**Table of formation energy, minimum direct gap and density for crystals of three elements**

Calculations with revPBE in the unnamed code gave formation energy, minimum direct gap and density for 12 crystals of three elements, as tabulated below.

```
crystal         structure  formation energy (eV/atom)  minimum direct gap (eV)  density (g/cm³)
BaBe3O4             P-62c                       -2.57                      4.5            4.216
SrBe3O4             P-62c                       -2.61                      4.2            3.488
Zr3HfO8             P-4m2                       -3.21                      4.1            6.830
CaBe3O4             P-62c                       -2.59                      4.0            2.665
ScAlO3   cubic perovskite                       -2.65                      2.2            4.039
SiGe5N8                Pm                       -0.03                      2.1            4.764
AlBiO3   cubic perovskite                       -1.80                      2.0            8.488
ZnGeN2             Pna2_1                       -0.04                      1.6            5.769
HfGe5N8                Pm                       -0.06                      1.5            5.661
Ge5SnN8                Pm                        0.23                      1.2            5.172
AlSbO3   cubic perovskite                       -1.64                      1.2            6.048
Zr3HfS8             P-4m2                       -1.25                      0.9            4.635
```

Ge5SnN8 has the highest formation energy, 0.23 eV/atom, and Zr3HfO8 the lowest, -3.21 eV/atom. In most pairs of crystals, the one with the larger minimum direct gap has the lower formation energy. SiGe5N8 and AlSbO3 run against this tendency. SiGe5N8 has the larger minimum direct gap, 2.1 eV against 1.2 eV, yet its formation energy is higher: -0.03 eV/atom against -1.64 eV/atom. The same deviation appears for BaBe3O4 and ScAlO3. With 4.5 eV against 2.2 eV, the minimum direct gap of BaBe3O4 is larger. Its formation energy, -2.57 eV/atom, is nevertheless higher than that of ScAlO3, -2.65 eV/atom. The 4 crystals that contain germanium have a mean formation energy of 0.03 eV/atom. The others average -2.29 eV/atom. Formation energy shows no steady trend down the group: CaBe3O4 -2.59 eV/atom, SrBe3O4 -2.61 eV/atom, BaBe3O4 -2.57 eV/atom. Densities calculated with revPBE are usually slightly too low, because the volumes come out slightly larger than measured.